This table covers 16 crystals of space group P6_3/mmc. The volume per atom and formation energy shown for each were calculated with PBE, with VASP as the code.

```
crystal   volume per atom (Å³)  formation energy (eV/atom)
NaBr                      33.1                      -1.619
SrMg2                     31.3                      -0.098
LiHgSn                    23.4                      -0.162
PrMn9Bi5                  22.5                       0.397
Ta2Sb                     19.3                       0.261
Mn6Bi4C                   18.6                       0.232
CaHCl                     17.5                      -1.445
Ti3Al                     16.7                      -0.282
ScZn3                     16.6                      -0.304
Hf3C2                     15.3                      -0.788
Rh3W                      14.4                      -0.280
CoCuPt                    13.3                       0.100
SrNi9P5                   13.2                      -0.665
V2Zn3Be                   12.9                       0.021
PrCo9P5                   12.6                      -0.682
Ni2Rh3B4                  10.1                      -0.277
```

Of all the crystals listed, NaBr has the largest volume per atom at 33.1 Å³, while Ni2Rh3B4 has the smallest at 10.1 Å³. The volume per atom does not follow the formation energy in any obvious way here.

With PBE, the calculated volumes are usually a bit larger than measured, and the densities correspondingly a bit lower.